Calculations with PBE, run in the unnamed plane-wave code, supply the maximum shift of a host atom and maximum gap near the Fermi level of the 9 point defects in crystals that contain hafnium in the table.

\begin{tabular}{lrrrr}
\hline
crystal & crystal structure & defect & max. shift of a host atom (Å) & max. gap near the Fermi level (eV) \\
\hline
HfPtSi & half-Heusler & Si vacancy, cell of 23 atoms & 0.07 & 0.598 \\
Hf2SiSnO8 & I-4m2 & Sn-on-Hf antisite (4-fold site), cell of 48 atoms & 0.10 & 2.711 \\
ZrHf3O8 & I-42m & Hf vacancy (site 2 of 2), cell of 47 atoms & 0.19 & 3.805 \\
HfO2 & P4\_2/nmc & Hf interstitial, cell of 25 atoms & 0.21 & 2.450 \\
BaHfS3 & cubic perovskite & S vacancy, cell of 39 atoms & 0.26 & 0.893 \\
HfNiO3 & R-3 & Hf vacancy, cell of 39 atoms & 0.32 & 0.295 \\
HfTiO4 & Cm & Hf vacancy (site 2 of 2), cell of 35 atoms & 0.37 & 2.069 \\
LaHf2AgO6 & Pmn2\_1 & O interstitial, cell of 41 atoms & 0.78 & 2.747 \\
HfCdO3 & Cm & O vacancy (site 3 of 6), cell of 29 atoms & 1.15 & 1.117 \\
\hline
\end{tabular}

In this set, the maximum gap near the Fermi level does not follow the maximum shift of a host atom in any recognizable way. The Hf vacancy in ZrHf3O8 has the largest maximum gap near the Fermi level in the table, 3.805 eV, and the Hf vacancy in HfNiO3 the smallest, 0.295 eV.